Table contents: density and volume per atom of 14 crystals of space group Cm, from PBE calculations performed with VASP. The mean atomic mass column is obtained from composition alone, not from the calculations.

| crystal | mean atomic mass (u) | density (g/cm³) | volume per atom (Å³) |
|---|---|---|---|
| Ga3AlN4 | 36.52 | 5.287 | 11.47 |
| Cd4Se3S | 89.83 | 5.156 | 28.93 |
| Be3CdSe4 | 56.92 | 4.721 | 20.02 |
| GaIn3P4 | 67.26 | 4.473 | 24.97 |
| Al2BAs3 | 48.26 | 3.930 | 20.39 |
| B3As | 26.84 | 3.869 | 11.52 |
| Be2Se | 32.33 | 3.489 | 15.39 |
| Al8N7 | 20.93 | 3.075 | 11.30 |
| Al2BN3 | 17.80 | 3.045 | 9.71 |
| SiP5 | 30.49 | 3.019 | 16.77 |
| Be3Br | 26.74 | 2.867 | 15.48 |
| Al8N5 | 21.99 | 2.840 | 12.86 |
| Al2BP3 | 26.28 | 2.452 | 17.80 |
| NaAl2O3 | 20.83 | 2.263 | 15.28 |

In most cases the density is higher where the mean atomic mass is higher. For Al2BP3 and Al2BN3 the trend does not hold: Al2BP3 has the higher mean atomic mass (26.28 u, 17.80 u for Al2BN3), and its density of 2.452 g/cm³ is lower than the 3.045 g/cm³ of Al2BN3. Al2BP3 is the less dense of the two even though its atoms are heavier. The reason is volume: its volume per atom is 17.80 Å³, compared with 9.71 Å³ for Al2BN3, and density equals mean atomic mass divided by volume per atom. The 3 crystals that contain selenium have a mean density of 4.455 g/cm³, against 3.375 g/cm³ for the remainder. Among the listed crystals, density is highest for Ga3AlN4 (5.287 g/cm³) and lowest for NaAl2O3 (2.263 g/cm³). Along the series Al2BN3 3.045 g/cm³, Al2BP3 2.452 g/cm³, Al2BAs3 3.930 g/cm³, the density does not change monotonically down the group.